### Calculated volume per atom and c-axis Drude plasma energy of crystals of space group P4/mmm that contain molybdenum

Calculations with PBEsol in the unnamed code gave volume per atom and c-axis Drude plasma energy for 9 crystals of space group P4/mmm that contain molybdenum. The results are listed below.

```
crystal   volume per atom (Å³)  c-axis Drude plasma energy (eV)
TaMo                     16.38                              5.8
Nb2RuMo                  15.88                              4.2
AgMo3                    15.73                              3.6
TaMo5                    15.66                              7.3
AlMo3                    15.15                              5.8
Ti3Ni2Mo                 13.86                              3.7
AlRh2Mo                  13.70                              4.9
Cu2RuMo                  12.92                              2.6
TaMoCN                   10.37                              5.8
```

No clear link between the volume per atom and the c-axis Drude plasma energy appears here. TaMo has the largest volume per atom in the table, 16.38 Å³. The smallest volume per atom belongs to TaMoCN, with 10.37 Å³. Compare AgMo3 and TaMo5. The volume per atom is 15.73 Å³ and 15.66 Å³, nearly equal. The c-axis Drude plasma energy is 3.6 eV and 7.3 eV, clearly different.